For this entry we calculated the band gaps of 7 crystals that contain selenium, using M06-SX as implemented in VASP. We did not relax the structures again here. They come from an earlier relaxation with HSE06. The mean atomic mass is not a calculated result. It follows directly from the formula.

| crystal | structure | band gap (eV) | mean atomic mass (u) |
|---|---|---|---|
| Ag2HgSiTe2SeO | Cm | 1.3 | 99.32 |
| YBiSeO2 | Cmcm | 2.5 | 81.77 |
| BaAgSeF | P4/nmm | 2.4 | 85.79 |
| Cd5HgSe2S4 | P3m1 | 1.4 | 87.40 |
| Ag2HgSiSe3O | Cm | 1.3 | 87.17 |
| HgPb5Se2S4 | P-6m2 | 0.8 | 126.90 |
| Ag2HgSiTeSe2O | Cm | 1.1 | 93.24 |

Of all the entries, YBiSeO2 has the largest band gap, at 2.5 eV, and HgPb5Se2S4 has the smallest, at 0.8 eV. The band gap and the mean atomic mass mostly move in opposite directions here, with a few crystals out of step. Take Ag2HgSiTe2SeO (band gap 1.3 eV, mean atomic mass 99.32 u) and Ag2HgSiTeSe2O (band gap 1.1 eV, mean atomic mass 93.24 u). The first has the larger band gap, but its mean atomic mass is higher, which goes against the trend.